# Volume per atom and density of crystals of space group P3m1

The table below lists the volume per atom and density of 11 crystals of space group P3m1, calculated with PET-OMAD-S in UPET. We did not compute the mean atomic mass. It was obtained from the chemical formula.

```
crystal,mean atomic mass (u),volume per atom (Å³),density (g/cm³)
Si7C5,21,11.6,3.052
NaBSe2,48,20.6,3.856
MgZn3O4,36,11.8,4.988
ScGa2N3,38,12.3,5.092
In2BAs3,78,23.2,5.547
Zr2Si3Sn2C3,54,16.1,5.570
Ga2In4Sb3As3,99,29.5,5.581
GaIn4B3Sb8,96,26.8,5.954
LaSc2BiO6,53,13.4,6.602
InBiSe,134,27.2,8.188
Al3Cu3Ir2,82,14.1,9.631
```

On the whole, the mean atomic mass tended to be higher where the volume per atom was larger. Comparing NaBSe2 with Al3Cu3Ir2 gave an exception. NaBSe2 had a larger volume per atom, 20.6 Å³ against 14.1 Å³, and still a mean atomic mass that was lower, 48 u against 82 u. The volume per atom was largest for Ga2In4Sb3As3 (29.5 Å³) and smallest for Si7C5 (11.6 Å³). Taking only the 4 crystals that contain indium gave a mean volume per atom of 26.7 Å³. The other crystals averaged 14.3 Å³.